**Single layers: ionisation energy, mean nearest-neighbour distance and band gap**

This table gathers the ionisation energy, mean nearest-neighbour distance and band gap of 8 single layers, all computed at the revPBE level with Quantum ESPRESSO.

| crystal | ionisation energy (eV) | mean nearest-neighbour distance (Å) | band gap (eV) |
|---|---|---|---|
| InI | 4.98 | 3.29 | 2.379 |
| HfIN | 5.05 | 2.46 | 1.089 |
| InBr | 5.11 | 3.05 | 2.629 |
| InCl | 5.25 | 2.87 | 2.975 |
| HfBrN | 6.25 | 2.40 | 2.071 |
| HfNCl | 6.72 | 2.35 | 2.400 |
| ZrMo2O8 | 8.71 | 1.79 | 3.235 |
| ZrTe2O8 | 8.87 | 1.86 | 2.585 |

- The table points to an inverse tendency: the ionisation energy mostly declines as the mean nearest-neighbour distance grows.
- One departure from the rule concerns InBr and HfIN. Although InBr has the larger mean nearest-neighbour distance (3.05 Å, compared with 2.46 Å), its ionisation energy of 5.11 eV is higher than the 5.05 eV of HfIN.
- A mean ionisation energy of 5.11 eV is found for the 3 entries that contain indium, compared with 7.12 eV for the rest.
- The spread in ionisation energy is bounded by InI, at 4.98 eV, and ZrTe2O8, at 8.87 eV.